Calculations with r2SCAN, performed in the unnamed code, provide the density and mean nearest-neighbour distance of the 16 crystals of space group P4/nmm that contain sulfur gathered in the following table. The column for mean atomic mass is derived from the chemical formula rather than from the calculations.

| crystal | density (g/cm³) | mean nearest-neighbour distance (Å) | mean atomic mass (u) |
|---|---|---|---|
| SiSnS | 4.70 | 2.636 | 59.6 |
| HfSiS | 7.95 | 2.599 | 79.5 |
| YCuSO | 5.50 | 2.307 | 50.1 |
| LaZnSbS | 5.80 | 2.791 | 89.5 |
| LaAgSO | 6.50 | 2.530 | 73.7 |
| SnSO | 5.69 | 2.379 | 55.6 |
| Sr2FeCuSO3 | 5.24 | 2.194 | 46.8 |
| In2SeS | 5.94 | 2.792 | 85.2 |
| LiCuS | 3.95 | 2.408 | 34.2 |
| WS3 | 3.84 | 2.214 | 70.0 |
| LuS2 | 7.08 | 2.750 | 79.7 |
| ZrSO | 5.60 | 2.381 | 46.4 |
| ZrS | 5.68 | 2.620 | 61.6 |
| TaSN | 9.81 | 2.279 | 75.7 |
| LaHS | 5.22 | 2.655 | 57.3 |
| Cd2SeS | 6.44 | 2.715 | 84.0 |

On the whole, the density is higher where the mean atomic mass is higher, although the trend is not strict. Among the departures from this tendency is WS3. Its mean atomic mass of 70.0 u exceeds the 46.4 u of ZrSO, whereas its density (3.84 g/cm³) is lower than the 5.60 g/cm³ found for ZrSO. The atoms of WS3 take up more room than those of ZrSO, at 30.235 Å³ against 13.778 Å³ per atom. Because density is mean atomic mass over volume per atom, this is why WS3 is less dense even though its atoms are heavier. Likewise, LaZnSbS has a higher mean atomic mass than TaSN (89.5 u and 75.7 u, respectively), but the density of LaZnSbS is lower: 5.80 g/cm³, compared with 9.81 g/cm³ for TaSN. Comparing LaZnSbS with TaSN, the heavier atoms of LaZnSbS would by themselves raise its density. Its volume per atom of 25.613 Å³, however, exceeds the 12.810 Å³ of TaSN, and since density is the ratio of mass to volume, LaZnSbS ends up the less dense.